## Young's modulus, Debye temperature and band gap for a set of crystals that contain nitrogen

For 7 crystals that contain nitrogen, the Young's modulus, Debye temperature and band gap were calculated with r2SCAN+SOC. The calculations were run in the unnamed code, and the results are collected in the table below.

| crystal | Young's modulus (GPa) | elastic Debye temperature (K) | band gap (eV) |
|---|---|---|---|
| SrTaNO2 (Pmc2_1) | 243 | 489.12 | 1.54 |
| SrTaNO2 (C2/m) | 278 | 523.25 | 1.39 |
| AlIn3N4 (Pm) | 179 | 455.34 | 0.73 |
| Sr3BiN (Pm-3m) | 93 | 284.20 | 0.38 |
| GaIn3N4 (Pm) | 172 | 426.25 | 0.34 |
| NbN (rock salt) | 338 | 593.87 | 0.00 |
| HfN (rock salt) | 415 | 505.74 | 0.00 |

The Debye temperature and the Young's modulus tend to increase together. The tendency does not hold for SrTaNO2 (C2/m) and HfN: SrTaNO2 (C2/m) has the higher Debye temperature, 523.25 K against 505.74 K, but a lower Young's modulus, 278 GPa against 415 GPa.